**Band gap and ionisation energy of films that contain silicon**

The table below lists the band gap and ionisation energy of 8 films that contain silicon, all calculated with PBE in Quantum ESPRESSO 7.5. Before these calculations, the structures were relaxed with a different method, PBEsol.

| crystal | crystal structure | film | band gap (eV) | ionisation energy (eV) |
|---|---|---|---|---|
| SiO2(0001) | – | 7 Å, O at the surface | 3.68 | 8.492 |
| SiGeO4(110) | I4_1md | 8.6 Å | 3.08 | 8.421 |
| Si2SO3(0001) | – | 7 Å, S at the surface | 2.94 | 7.146 |
| SiC(110) | zinc blende | 6.2 Å, H-capped | 2.45 | 5.168 |
| Si3N4(0001) | – | 7 Å, N at the surface | 1.96 | 5.772 |
| Si5Sn(11-20) | P3m1 | 5.9 Å, H-capped | 1.47 | 4.838 |
| SiGe(110) | zinc blende | 7.8 Å, H-capped | 1.24 | 4.593 |
| HfSiC2(11-20) | R3m | 11.5 Å | 0.53 | 3.575 |

The band gap and the ionisation energy go roughly hand in hand: a larger band gap usually comes with a higher ionisation energy. The trend does not hold for SiC(110) and Si3N4(0001). With 2.45 eV, SiC(110) has the larger band gap (against 1.96 eV for Si3N4(0001)), but its ionisation energy is lower: 5.168 eV against 5.772 eV.